## A table of crystals of three elements with their density, maximum zone-centre phonon frequency without LO shift, bulk modulus and minimum optical phonon frequency

For 6 crystals of three elements, the table gives the density, maximum zone-centre phonon frequency without LO shift, bulk modulus and minimum optical phonon frequency. These are calculated values, obtained with PBE in CP2K.

| crystal | density (g/cm³) | max. phonon at Γ, no LO shift (cm⁻¹) | bulk modulus (GPa) | min. optical phonon at Γ (cm⁻¹) |
|---|---|---|---|---|
| Al4Sb3As (P-43m) | 3.977 | 344.37 | 52.11 | 71.27 |
| NbPbO3 (cubic perovskite) | 8.384 | 507.04 | 177.40 | 35.33 |
| Si2GeC (P-4m2) | 3.814 | 607.73 | 114.70 | 147.16 |
| Si2SnC (Pmm2) | 4.338 | 723.74 | 92.48 | 140.05 |
| LuTaO4 (Cmmm) | 8.960 | 788.55 | 182.68 | −105.36 |
| InBN2 (P-4m2) | 6.198 | 865.92 | 201.51 | 241.20 |

The density is highest for LuTaO4, at 8.960 g/cm³, and lowest for Si2GeC, at 3.814 g/cm³. Crystals with a higher density mostly have a higher bulk modulus as well. Al4Sb3As and Si2GeC go against the tendency. Although the density of Al4Sb3As is higher (3.977 g/cm³ versus 3.814 g/cm³), its bulk modulus is lower than that of Si2GeC (52.11 GPa versus 114.70 GPa). In the table of phonon frequencies, a negative value stands for an imaginary frequency. When one appears, the structure is not stable in this form.